Using GPAW at the HSE06@PBE level, the ionisation energy and minimum direct gap were obtained for 11 films that contain sulfur. They are listed below. The geometries used here come from relaxations with PBEsol.

```
crystal         crystal structure                     film  ionisation energy (eV)  minimum direct gap (eV)
Ge2TeS(010)                    Cm                    8.0 Å                    4.99                     1.30
PbS(001)                rock salt                    8.8 Å                    4.69                     1.40
Pb2SeS(110)                P4/mmm                    6.0 Å                    4.63                     1.80
AgAuS(100)                   Cmcm                    8.9 Å                    6.01                     1.83
GeSnTeS(11-20)                R3m                    4.1 Å                    5.17                     1.86
CdPbSeS(11-20)                R3m                    8.2 Å                    5.28                     2.33
ZnCdSeS(11-20)                R3m                   12.0 Å                    6.25                     2.35
CdS(110)              zinc blende                   10.3 Å                    6.60                     2.48
Na3PTeS3(001)                   –  14 Å, Te at the surface                    6.14                     2.57
ZnGa2S4(101)                    –    9 Å, S at the surface                    7.05                     3.22
MgZnS2(11-20)                 R3m                    5.8 Å                    6.86                     3.92
```

MgZnS2(11-20) has the largest minimum direct gap in the table (3.92 eV) and Ge2TeS(010) the smallest (1.30 eV). On the whole, the minimum direct gap is larger where the ionisation energy is higher. Ge2TeS(010) and Pb2SeS(110) go against this: Ge2TeS(010) has the higher ionisation energy (4.99 eV against 4.63 eV), yet its minimum direct gap is smaller (1.30 eV against 1.80 eV). For the 3 crystals that contain zinc, the mean minimum direct gap is 3.16 eV. The remaining crystals give 1.95 eV.